Calculated values of minimum direct gaps for crystals with the spinel structure

Using GPAW, r2SCAN calculations were carried out for 12 crystals with the spinel structure. The table holds their calculated minimum direct gaps. The crystal structures had been relaxed with PBEsol before these calculations. Mean atomic masses were taken from the chemical formulas, not from the calculations.

```
crystal,mean atomic mass (u),minimum direct gap (eV)
Y2ZnSe4,79.9,0.6
CaY2Se4,76.3,2.5
In2CdS4,67.2,2.0
Ag2WO4,66.2,2.0
Ga2CdS4,54.3,2.1
Al2CdS4,42.1,3.0
Na2WO4,42.0,5.6
K2MoO4,34.0,5.0
CdAl2O4,32.9,3.4
Na2MoO4,29.4,4.8
Li2MoO4,24.8,4.3
Mg2SiO4,20.1,6.0
```

The minimum direct gap was largest for Mg2SiO4, with 6.0 eV, and smallest for Y2ZnSe4, with 0.6 eV. The mean atomic mass mostly fell as the minimum direct gap rose across the table. Na2WO4 (minimum direct gap 5.6 eV, mean atomic mass 42.0 u) and Li2MoO4 (minimum direct gap 4.3 eV, mean atomic mass 24.8 u) did not fit: the crystal with the larger minimum direct gap had the higher mean atomic mass. Down one group of the periodic table, the minimum direct gap fell steadily: Al2CdS4 3.0 eV, Ga2CdS4 2.1 eV, In2CdS4 2.0 eV. For the 7 entries that contain oxygen, the mean minimum direct gap came to 4.4 eV. For the others it came to 2.0 eV.